This page collects defect formation energy and gap between filled and empty levels for 9 point defects in crystals that contain hydrogen. All values come from PBE calculations in VASP.

```
crystal         crystal structure                                                                   defect  defect formation energy (eV)  gap between filled and empty levels (eV)
Ba3Na2SrLi2H12              P-4m2                                      Li-on-Na antisite, cell of 40 atoms                        -0.907                                       1.8
AlH3                         Pnnm                                        Cu interstitial, cell of 49 atoms                         2.455                                       0.0
RbNaH2O2                       Pm                                      Na-on-Rb antisite, cell of 48 atoms                         0.073                                       2.5
NaH                        I4/mmm  O interstitial, +1% biaxial strain in the (001) plane, cell of 33 atoms                        -3.402                                       3.7
LiScCoH5                   P4/nmm                                      Co-on-Li antisite, cell of 32 atoms                         2.727                                       0.0
YHSe                        P-6m2                                             Se vacancy, cell of 23 atoms                         4.005                                       0.6
CaH2O2                          –                                      Ca vacancy, sheet, cell of 34 atoms                         9.960                                       0.0
LiMgH3                        R3c                                             Mg vacancy, cell of 69 atoms                         6.056                                       0.0
SrMg2FeH8                   P-3m1                                      Fe-on-Mg antisite, cell of 36 atoms                         2.448                                       0.0
```

In most cases, a larger gap between filled and empty levels goes together with a lower defect formation energy. Compare the Se vacancy in YHSe with the Fe-on-Mg antisite in SrMg2FeH8: the Se vacancy in YHSe has the larger gap between filled and empty levels, 0.6 eV against 0.0 eV, while its defect formation energy of 4.005 eV is higher than the 2.448 eV of the Fe-on-Mg antisite in SrMg2FeH8.

At the top of the range for defect formation energy stands the Ca vacancy in CaH2O2 with 9.960 eV. At the bottom stands the O interstitial in NaH with -3.402 eV. A mean defect formation energy of -1.412 eV holds for the 3 crystals that contain sodium, against 4.609 eV for the remaining ones.

All defects here carry no charge. We take their energies for atoms exchanged with the pure elements.